The table lists Poisson's ratio, shear modulus, minimum optical phonon frequency and Debye temperature for 9 crystals that contain strontium, calculated with PBEsol in CP2K 2026.2.

```
crystal	Poisson's ratio	shear modulus (GPa)	min. optical phonon at Γ (cm⁻¹)	elastic Debye temperature (K)
Cs5Sr2Bi3 (I4/mmm)	0.26	8	20	112.4
K5Sr2Bi3 (I4/mmm)	0.24	9	28	147.0
Sr3ZnO (Pm-3m)	0.26	20	71	242.4
Sr3PCl3 (Pm-3m)	0.23	23	57	290.0
SrGa2 (P6/mmm)	0.20	33	97	290.7
SrPtSi3 (I4mm)	0.27	58	122	370.6
Sr3ZnO4 (Pm-3m)	0.25	60	-261	449.1
SrPbO3 (cubic perovskite)	0.25	63	-86	389.2
Sr2TiIrO6 (I4/m)	0.30	89	31	514.6
```

Sr3ZnO4 has the lowest minimum optical phonon frequency in the table, at -261 cm⁻¹. The highest minimum optical phonon frequency, 122 cm⁻¹, is found for SrPtSi3. No clear relation between Debye temperature and minimum optical phonon frequency is seen in this table. The 4 crystals that contain oxygen have a mean minimum optical phonon frequency of -61 cm⁻¹, the remaining ones a mean of 65 cm⁻¹.

The table reports imaginary phonon frequencies as negative values. Any such value shows that the structure is not stable in its present form.